### Computed minimum direct gaps for crystals that contain bismuth

We calculated the minimum direct gaps of 15 crystals that contain bismuth with PW91 in FLEUR and list the results below. Before these calculations, the geometries were relaxed with PBE. The mean atomic mass is not a calculated result but follows directly from the chemical formula.

\begin{tabular}{lrr}
\hline
crystal & minimum direct gap (eV) & mean atomic mass (u) \\
\hline
Al3BiO6 (R3) & 2.835 & 39 \\
LuAl2BiO6 (R32) & 2.646 & 53 \\
AlBiO3 (cubic perovskite) & 1.987 & 57 \\
Li3Bi (P6\_3/mmc) & 0.863 & 57 \\
Sn4BiSb3O14 (R-3m) & 2.222 & 58 \\
ScBiSO2 (I4mm) & 2.217 & 64 \\
Ba2TaBiO6 (Fm-3m) & 2.707 & 76 \\
YBi2BrO4 (P4/mmm) & 1.752 & 81 \\
ScBiTeO2 (I4mm) & 1.484 & 83 \\
LaBi2BrO4 (P4/mmm) & 1.718 & 88 \\
Bi4PClO4 (C2/m) & 0.474 & 97 \\
Bi4PBrO4 (C2/m) & 0.450 & 101 \\
Bi4PIO4 (C2/m) & 0.466 & 106 \\
Ba2NaLiBi2 (P-62m) & 0.432 & 120 \\
TlBiTe2 (R-3m) & 0.462 & 167 \\
\hline
\end{tabular}

Ordered by mean atomic mass, the crystals fall roughly into the reverse order of minimum direct gap. The trend does not hold for Ba2TaBiO6 relative to AlBiO3. The mean atomic mass is higher for Ba2TaBiO6 (76 u) than for AlBiO3 (57 u), while the minimum direct gap is larger for Ba2TaBiO6 (2.707 eV) than for AlBiO3 (1.987 eV). Comparing YBi2BrO4 with Li3Bi gives a further deviation, since YBi2BrO4 combines the higher mean atomic mass (81 u, against 57 u for Li3Bi) with the larger minimum direct gap (1.752 eV, against 0.863 eV). Along the series Bi4PClO4 0.474 eV, Bi4PBrO4 0.450 eV, Bi4PIO4 0.466 eV, only one element changes, moving down a group, but the minimum direct gap does not change in one direction. No crystal in the table exceeds Al3BiO6 in minimum direct gap, at 2.835 eV, and none falls below Ba2NaLiBi2, at 0.432 eV.